# Crystals of space group Pm: effective hole mass and band gap

6 crystals of space group Pm, effective hole mass and band gap. All values calculated with r2SCAN in the unnamed plane-wave code. The crystal structures were relaxed beforehand with rVV10.

```
crystal	hole mass (mₑ)	band gap (eV)
WMo3O12	1.749	1.706
Pb4SO3	1.531	1.701
Mo4Te3Se4S	1.088	0.748
Ge3SnSe2S2	0.568	1.187
Ge7SnSe7S	0.437	0.924
Ge3SnTeSe3	0.396	0.859
```

WMo3O12 has the largest effective hole mass in the table (1.749 mₑ), Ge3SnTeSe3 the smallest (0.396 mₑ). Band gap and effective hole mass tend to rise together: where band gap is larger, effective hole mass is mostly larger. Compare Ge7SnSe7S and Mo4Te3Se4S: band gap 0.924 eV against 0.748 eV, effective hole mass 0.437 mₑ against 1.088 mₑ. Here the larger band gap comes with an effective hole mass that is smaller. The mean effective hole mass is 0.467 mₑ among the 3 crystals that contain germanium and 1.456 mₑ among the others.

Whether each crystal can be synthesized is not established by these calculations, and some are known only on paper.